### Calculated values: formation energy and minimum direct gap of crystals of 5 elements

We calculated the formation energy and minimum direct gap of 11 crystals of 5 elements with PBEsol in VASP 6.6.1. The table collects the results. Unlike the other columns, the mean atomic mass follows directly from the formula.

| crystal | formation energy (eV/atom) | minimum direct gap (eV) | mean atomic mass (u) |
|---|---|---|---|
| Mg2ZnHgTe3S (Pmm2) | −0.6096 | 0.61 | 91.2 |
| AlGaIn2S5O (Cm) | −0.8559 | 0.72 | 50.3 |
| K4AgAuSbP (Cm) | −0.4112 | 1.10 | 76.7 |
| K4AgAuSbAs (Cm) | −0.4256 | 1.13 | 82.2 |
| Li2Ta3NbAg2O12 (R3) | −2.3726 | 2.04 | 52.9 |
| Cs2LiGaH4F2 (C2/m) | −1.1193 | 2.37 | 38.5 |
| BaSrZrTiO6 (P4_2/m) | −3.3129 | 2.44 | 46.0 |
| BaSrZrTiO6 (I-4) | −3.3129 | 2.47 | 46.0 |
| SrCaTiSnO6 (Pmmm) | −2.7411 | 3.04 | 39.0 |
| CaZrHfPbO6 (F-43m) | −2.9337 | 3.15 | 61.3 |
| Ba3TaGa3Si2O14 (P321) | −2.7428 | 3.90 | 47.1 |

In the table, the largest minimum direct gap belongs to Ba3TaGa3Si2O14 (3.90 eV) and the smallest minimum direct gap to Mg2ZnHgTe3S (0.61 eV). In general, the formation energy is lower for crystals whose minimum direct gap is larger. Against this tendency, Ba3TaGa3Si2O14 has a larger minimum direct gap than BaSrZrTiO6 (P4_2/m) (3.90 eV and 2.44 eV) and still a higher formation energy (−2.7428 eV/atom and −3.3129 eV/atom). Averaged over the 7 crystals that contain oxygen, the minimum direct gap is 2.54 eV. The remaining crystals average 1.30 eV.